### Calculated maximum atomic spin moment, volume per atom and formation energy of crystals that contain iron

The following table gathers 6 crystals that contain iron. For each of them, the maximum atomic spin moment, volume per atom and formation energy were obtained by calculation with PBE+U in VASP 6.6.1.

```
crystal       structure  max. spin moment of an atom (μB)  volume per atom (Å³)  formation energy (eV/atom)
FeReO4             C2/m                              4.19                  11.0                       -1.87
Gd2Fe15Pt2B3       R-3m                              7.04                  12.8                       -0.14
Mn4InFeO7      P6_3/mmc                              4.58                  13.4                       -1.91
Ti3FeBi5O15          Cm                              4.33                  13.6                       -2.34
HfFeF7           P2_1/m                              4.42                  14.5                       -3.41
MnFeAgF6           P321                              4.66                  14.7                       -2.46
```

Of all the crystals in the table, MnFeAgF6 has the largest volume per atom, 14.7 Å³, and FeReO4 the smallest, 11.0 Å³. The volume per atom tends to run against the formation energy. Crystals whose formation energy is higher mostly show a smaller volume per atom, though not in every case. One departure from the rule is found in Gd2Fe15Pt2B3, whose formation energy of -0.14 eV/atom is higher than the -1.87 eV/atom of FeReO4, while its volume per atom of 12.8 Å³ is larger than the 11.0 Å³ of FeReO4. Taking the 3 crystals that contain oxygen on their own, we find a mean volume per atom of 12.7 Å³. For the remaining crystals the mean is 14.0 Å³.